Crystals with the zinc-blende structure: elastic constant C12 and density of states near the Fermi level

For 7 crystals with the zinc-blende structure, we calculated the elastic constant C12 and density of states near the Fermi level with LDA, running CP2K 2026.2. Here is what came out.

| crystal | C12 (GPa) | DOS within 0.2 eV of the Fermi level (states/eV per atom) |
|---|---|---|
| GaGe | 61.9 | 0.6 |
| GeSn | 37.7 | 0.0 |
| GaBi | 34.9 | 0.1 |
| NiSe | 110.1 | 0.9 |
| CuO | 166.6 | 1.1 |
| InGe | 49.6 | 0.6 |
| CuSe | 83.0 | 0.8 |

Where the elastic constant C12 is higher, the density of states near the Fermi level is usually higher too. The trend does not hold for GeSn compared with GaBi. With 37.7 GPa against 34.9 GPa, GeSn has the higher elastic constant C12, but its density of states near the Fermi level of 0.0 states/eV per atom is lower than that of GaBi, which is 0.1 states/eV per atom. The density of states near the Fermi level ranges from 0.0 states/eV per atom for GeSn up to 1.1 states/eV per atom for CuO.